### Screening of crystals that contain iron: formation energy, bulk modulus and Young's modulus

For each of 11 crystals that contain iron, the formation energy, bulk modulus and Young's modulus given in the table were obtained from MACE-MPA-0 calculations carried out with MACE.

| crystal | structure | formation energy (eV/atom) | bulk modulus (GPa) | Young's modulus (GPa) |
|---|---|---|---|---|
| Hf2FePt3 | R-3m | -0.72 | 213.8 | 230.8 |
| RbScFeN2 | P-4m2 | -0.54 | 39.1 | 35.2 |
| MnFePt6 | I4/mmm | -0.29 | 244.2 | 249.4 |
| GaFe2B2 | Cmmm | -0.26 | 180.4 | 256.8 |
| GaFeCo2 | Heusler | -0.23 | 209.7 | 248.4 |
| FeCoPt6 | I4/mmm | -0.13 | 249.5 | 255.8 |
| FeCo6Pt7 | P4/mmm | -0.11 | 233.0 | 281.7 |
| Fe3Ni4Pt | I4/mmm | -0.10 | 206.4 | 250.3 |
| FeNi7 | Fm-3m | -0.03 | 206.8 | 250.4 |
| FeCo2Ni3Pd2 | Pm | 0.04 | 183.5 | 227.0 |
| Fe2Co3Ag3 | Pmmm | 0.38 | 138.9 | 143.9 |

The formation energy ranges from -0.72 eV/atom for Hf2FePt3 to 0.38 eV/atom for Fe2Co3Ag3. No clear relation between bulk modulus and formation energy is apparent in this table. Crystals that contain cobalt, 5 in number, show a mean formation energy of -0.01 eV/atom, while the others show -0.32 eV/atom.